**Survey of bulk modulus and band gap in crystals that contain aluminium**

This table collects the bulk modulus and band gap of 8 crystals that contain aluminium. The values come from rev-vdW-DF2 calculations carried out in VASP 6.6.1.

| crystal | bulk modulus (GPa) | band gap (eV) |
|---|---|---|
| AlCo (CsCl type) | 185.98 | 0.000 |
| Al2CdSnO6 (P-3m1) | 91.96 | 0.000 |
| Al3InSe4 (Cm) | 28.55 | 1.118 |
| Al5BN6 (P-62m) | 103.38 | 2.216 |
| AlInSe2 (Cm) | 26.76 | 1.060 |
| AlBCO (P3m1) | 97.96 | 1.287 |
| AlNi (CsCl type) | 163.72 | 0.000 |
| Al2SeS (R3m) | 32.30 | 1.277 |

No clear relation between bulk modulus and band gap is apparent in this table. Of all entries, AlCo has the highest bulk modulus, at 185.98 GPa. AlInSe2 has the lowest, at 26.76 GPa. Averaged over the 3 crystals that contain selenium, the bulk modulus is 29.20 GPa. The remaining crystals average 128.60 GPa.